Computed values of the substitution energy and change in volume per atom are given for 14 gallium-doped crystals. We used SevenNet-0 within SevenNet.

| crystal | crystal structure | defect | substitution energy (eV) | change in volume (%) |
|---|---|---|---|---|
| Si2SnC3 | P3m1 | Ga-doped, cell of 24 atoms | −0.8 | −2.4 |
| SiGe4Sn5 | R3m | Ga-doped, cell of 30 atoms | −0.1 | −1.8 |
| InCuSe2 | I-42d | Ga-doped, cell of 32 atoms | −0.1 | −1.5 |
| RhSn2 | I4/mcm | Ga-doped, cell of 24 atoms | −0.1 | −1.2 |
| TaSn2 | I4/mcm | Ga-doped, cell of 24 atoms | 0.0 | −1.2 |
| TiAl | P4/mmm | Ga-doped, cell of 32 atoms | −0.1 | −0.2 |
| CaCu2O3 | Pmmn | Ga-doped, cell of 48 atoms | −2.2 | 0.0 |
| Al2Ru | P4/mmm | Ga-doped, cell of 24 atoms | 0.2 | 0.2 |
| MgZnSe2 | R3m | Ga-doped, cell of 28 atoms | 0.3 | 0.3 |
| Ca2Mg3Si | R-3m | Ga-doped, cell of 24 atoms | −0.2 | 0.8 |
| Si3Ge3N8 | Cc | Ga-doped, cell of 28 atoms | 0.7 | 1.1 |
| ZrHfSi2O8 | I-4m2 | Ga-doped, cell of 36 atoms | 5.4 | 2.0 |
| MnAl2Ni3 | P4/mmm | Ga-doped, cell of 24 atoms | 1.5 | 3.5 |
| Ba2SnO4 | Pbam | Ga-doped, cell of 28 atoms | 0.2 | 7.9 |

In most cases, the crystals with a higher substitution energy also have a larger change in volume per atom. Ga-doped TaSn2 and Ga-doped Ca2Mg3Si run against this trend. Ga-doped TaSn2 has the higher substitution energy (0.0 eV against −0.2 eV). Yet its change in volume per atom is smaller (−1.2 % against 0.8 %). The substitution energy reaches its maximum of 5.4 eV for Ga-doped ZrHfSi2O8. Its minimum, −2.2 eV, belongs to Ga-doped CaCu2O3.